Mean nearest-neighbour distance and minimum direct gap for a set of crystals of space group Amm2 that contain nitrogen

This table holds 10 crystals of space group Amm2 that contain nitrogen. For each one it gives the mean nearest-neighbour distance and minimum direct gap, as calculated with r2SCAN+D3(BJ) in VASP 6.6.1.

```
crystal	mean nearest-neighbour distance (Å)	minimum direct gap (eV)
Al3PN2	1.927	1.099
InBAsN	1.725	1.284
GaBAsN	1.674	1.971
Al2GaBN4	1.669	2.372
AlBAsN	1.664	2.719
InB5P3N3	1.641	0.692
AlB5P3N3	1.611	0.831
B2PN	1.578	1.411
B3PN2	1.561	1.179
Al3B5N8	1.507	3.090
```

Al3B5N8 has the largest minimum direct gap in the table, 3.090 eV. InB5P3N3 has the smallest, 0.692 eV. Knowing the mean nearest-neighbour distance of a crystal here does not tell us much about its minimum direct gap.